Calculations with PET-OMAD-S in UPET gave the maximum shift of a host atom, defect formation energy and outward shift of the neighbours of 9 point defects in crystals that contain silicon, which are listed in the table.

| crystal | crystal structure | defect | max. shift of a host atom (Å) | defect formation energy (eV) | mean outward shift of neighbours (Å) |
|---|---|---|---|---|---|
| TaSiC2 | P6_3mc | Si-on-C antisite (4-fold site), cell of 32 atoms | 0.66 | 2.68 | 0.337 |
| SnGeSiC | P3m1 | Sn-on-Ge antisite, cell of 36 atoms | 0.14 | 0.90 | 0.112 |
| Si4GeC5 | P3m1 | C vacancy (site 1 of 5), cell of 39 atoms | 0.07 | 3.36 | 0.073 |
| Si5Ge6C | P3m1 | Ge-on-Si antisite (site 5 of 5), cell of 36 atoms | 0.04 | 0.04 | 0.036 |
| HfTi3Si8 | C222 | Ti-on-Si antisite (next to 2 Hf, 9 Si and 3 Ti), cell of 36 atoms | 0.15 | 0.98 | 0.002 |
| Hf5Si2C3 | R-3m | Si vacancy, cell of 29 atoms | 0.06 | 2.26 | −0.001 |
| W2MoSi4Ge2 | Imm2 | Ge vacancy, cell of 26 atoms | 0.16 | 1.74 | −0.011 |
| SiGe | C2/m | Si-on-Ge antisite, −1% biaxial strain in the (11-20) plane, cell of 36 atoms | 0.04 | 0.00 | −0.036 |
| SiS2 | I-42d | Si vacancy, cell of 29 atoms | 0.88 | 4.13 | −0.507 |

The outward shift of the neighbours and the maximum shift of a host atom showed no clear relation in this table.